## Table: substitution energy and distance to the site's neighbours for platinum-doped crystals

I calculated the substitution energy and distance to the site's neighbours of 13 platinum-doped crystals with PBEsol in the unnamed plane-wave code. The results are in the table.

\begin{tabular}{lrrrr}
\hline
crystal & crystal structure & defect & substitution energy (eV) & mean distance to neighbours (Å) \\
\hline
AuSn & NiAs type & Pt-doped, cell of 32 atoms & -0.68 & 2.78 \\
TiAu & P4/nmm & Pt-doped, cell of 32 atoms & -0.65 & 2.95 \\
CuAu & P4/mmm & Pt-doped, cell of 32 atoms & -0.26 & 2.70 \\
Ni9Sn2Sb & P4/mmm & Pt-doped, cell of 48 atoms & -0.10 & 2.66 \\
FeCo3 & P4/mmm & Pt-doped, cell of 32 atoms & -0.04 & 2.52 \\
VIr3 & Cu3Au type & Pt-doped, cell of 32 atoms & 0.09 & 2.70 \\
Ta2Si & I4/mcm & Pt-doped, cell of 24 atoms & 0.50 & 2.64 \\
Ni3C & R-3c & Pt-doped, cell of 32 atoms & 0.53 & 1.99 \\
IrO2 & rutile & Pt-doped, cell of 24 atoms & 1.09 & 2.00 \\
Cu2ZnSnS4 & I-4 & Pt-doped, cell of 32 atoms & 2.01 & 2.34 \\
Ni2SiO4 & spinel & Pt-doped, cell of 28 atoms & 3.24 & 2.21 \\
GeO2 & P4\_2/mnm & Pt-doped, cell of 24 atoms & 3.64 & 1.97 \\
MgSe & zinc blende & Pt-doped, cell of 54 atoms & 4.27 & 2.51 \\
\hline
\end{tabular}

In most cases, the crystal with the larger distance to the site's neighbours has the lower substitution energy. Pt-doped MgSe and Pt-doped Ni3C go against this. The distance to the site's neighbours of Pt-doped MgSe is larger (2.51 Å against 1.99 Å), but its substitution energy is higher (4.27 eV against 0.53 eV).

All defects here are neutral. Their energies refer to atoms exchanged with the pure elements.